Density of states near the Fermi level, volume per atom and density for a set of crystals that contain hafnium

This table gives calculated values of density of states near the Fermi level, volume per atom and density for 9 crystals that contain hafnium. The calculations were done with PBEsol in SIESTA. Unlike the other columns, the mean atomic mass is simply worked out from the formula of each crystal.

| crystal | structure | DOS within 0.2 eV of the Fermi level (states/eV per atom) | mean atomic mass (u) | volume per atom (Å³) | density (g/cm³) |
|---|---|---|---|---|---|
| HfMoS4 | Cmmm | 0.715 | 67.1 | 19.9 | 5.597 |
| HfBe5 | P6/mmm | 0.224 | 37.3 | 9.9 | 6.249 |
| Sc2HfN3 | P-3m1 | 0.173 | 51.7 | 11.3 | 7.630 |
| HfAgS2 | R3m | 0.371 | 87.6 | 18.5 | 7.883 |
| HfMoSi2 | Pmm2 | 0.438 | 82.7 | 15.8 | 8.685 |
| Zr2HfMoC2N2 | Cm | 0.511 | 63.6 | 12.1 | 8.711 |
| Hf2VPtSi4 | Pm | 0.469 | 89.4 | 15.7 | 9.453 |
| Hf2Zn | I4/mmm | 0.753 | 140.8 | 18.8 | 12.403 |
| Hf2TaC3 | I4/mmm | 0.219 | 95.7 | 11.8 | 13.483 |

Of the crystals in the table, HfMoS4 has the largest volume per atom, at 19.9 Å³, and HfBe5 has the smallest, at 9.9 Å³. In most cases, a crystal whose volume per atom is larger also has a higher density of states near the Fermi level. Compared with Zr2HfMoC2N2, HfAgS2 has the larger volume per atom (18.5 Å³ against 12.1 Å³), yet its density of states near the Fermi level of 0.371 states/eV per atom is lower than the 0.511 states/eV per atom of Zr2HfMoC2N2. Two crystals can share nearly the same volume per atom and still differ in density of states near the Fermi level: HfAgS2 has 18.5 Å³ and 0.371 states/eV per atom, while Hf2Zn has 18.8 Å³ and 0.753 states/eV per atom.